### Band gaps for crystals of 5 elements

For 14 crystals of 5 elements, Quantum ESPRESSO calculations at the WC level give the band gaps shown below. The structures used here were relaxed with r2SCAN in advance. The mean atomic mass is derived from the formula alone.

| crystal | structure | mean atomic mass (u) | band gap (eV) |
|---|---|---|---|
| Mg2ZrHfTi2O10 | Cm | 35.88 | 3.0 |
| TiTaNbVO8 | Pm | 41.72 | 0.0 |
| MgCdSi2As2P2 | C2 | 50.58 | 1.3 |
| NaLiSc2Hf4O12 | Pm | 51.29 | 4.1 |
| Ba4TiTa2FeO12 | I4/mmm | 60.35 | 0.0 |
| BaSrHfSnO6 | F-43m | 61.81 | 4.0 |
| SrNiWPbO6 | F-43m | 63.33 | 0.9 |
| NaLiHf4Bi2O12 | Pm | 67.69 | 3.5 |
| Ti2Al2Cu2PtRh | P-4m2 | 71.85 | 0.0 |
| Ti2Al2Cu2PdPt | P-4m2 | 72.29 | 0.0 |
| AlIn3SbAs2P | Amm2 | 84.25 | 0.0 |
| AlGa2In5Sb5P3 | Pm | 90.14 | 0.0 |
| Cs2Y2Hg2SeS5 | Amm2 | 90.34 | 1.7 |
| Cs2Y2Hg2Se3S3 | Cm | 98.16 | 1.5 |

The mean atomic mass does not follow the band gap in any clear way. The 4 crystals that contain hafnium have a mean band gap of 3.6 eV. The others average 0.5 eV.